This table gives calculated values of the ionisation energy, interlayer binding energy and electron affinity for 8 sheets that contain selenium, obtained with PBE+D3(BJ) in GPAW 26.7.0.

| crystal | form | ionisation energy (eV) | binding energy of the two layers (J/m²) | electron affinity (eV) |
|---|---|---|---|---|
| MoSe2 | turned 180°, Se over Mo | 5.051 | 0.5412 | 3.96 |
| HfSe2 | turned 180°, Se over Se | 6.122 | 0.2738 | 5.51 |
| GaSe | parallel, Se over Ga | 5.487 | 0.2933 | 3.98 |
| PtSe2 | parallel, Se over a deeper Se | 4.785 | 0.5634 | 4.58 |
| SnSe2 | turned 180°, Se over Se | 5.934 | 0.1980 | 5.30 |
| Bi2TeSe2 | turned 180°, Se over Se | 5.646 | 0.2083 | 4.72 |
| Bi2Se2S | parallel, Se over Se | 5.700 | 0.2239 | 4.99 |
| InSe | turned 180°, Se over In | 5.665 | 0.2934 | 4.55 |

Crystals with a higher interlayer binding energy tend to have a lower ionisation energy. The tendency does not hold for HfSe2 and Bi2TeSe2. The interlayer binding energy of HfSe2, 0.2738 J/m², is higher than that of Bi2TeSe2, 0.2083 J/m², but its ionisation energy, 6.122 eV, is higher than the 5.646 eV of Bi2TeSe2.